A computational survey of maximum zone-centre phonon frequency without LO shift and density in crystals of two elements

Using PBEsol within the unnamed code, we calculated the maximum zone-centre phonon frequency without LO shift and density of 15 crystals of two elements. The results are collected in the table. Unlike the other columns, the mean atomic mass is determined by the formula alone and not by the calculations.

```
crystal   structure  max. phonon at Γ, no LO shift (cm⁻¹)  mean atomic mass (u)  density (g/cm³)
LaZn2        P6/mmm                                   168                  89.9            6.953
Co3Pt    Cu3Au type                                   222                  93.0           13.141
CuRh          P-3m1                                   260                  83.2           10.915
W3Ge4        I4/mmm                                   265                 120.3           13.353
Ge4Sn         I-4m2                                   267                  81.8            5.411
Ge7Pb          Pmm2                                   274                  89.5            5.978
MgMn      CsCl type                                   282                  39.6            4.032
V3Pt          Pm-3n                                   294                  87.0           10.753
V7Pt          Im-3m                                   310                  69.0            8.758
IrAs2        P2_1/c                                   318                 114.0           10.877
ScC       rock salt                                   432                  28.5            3.806
Si7Sn5         P3m1                                   448                  65.8            4.269
MgF2         rutile                                   500                  20.8            3.140
Pt2B           Pnnm                                   604                 133.7           17.245
Ge3N4         Fd-3m                                   826                  39.1            6.524
```

The mean atomic mass generally follows the density, being higher in crystals whose density is higher. This tendency is not without exceptions. Although CuRh has the higher density (10.915 g/cm³ against 6.953 g/cm³ for LaZn2), its mean atomic mass of 83.2 u is lower than that of LaZn2, 89.9 u. The lower density of LaZn2 relative to CuRh, despite its heavier atoms, follows from the volume per atom: 21.5 Å³ for LaZn2 against 12.7 Å³ for CuRh. The mean density is 12.474 g/cm³ for the 4 crystals that contain platinum and 6.842 g/cm³ for all others. The highest density in the table, 17.245 g/cm³, belongs to Pt2B, and the lowest, 3.140 g/cm³, to MgF2.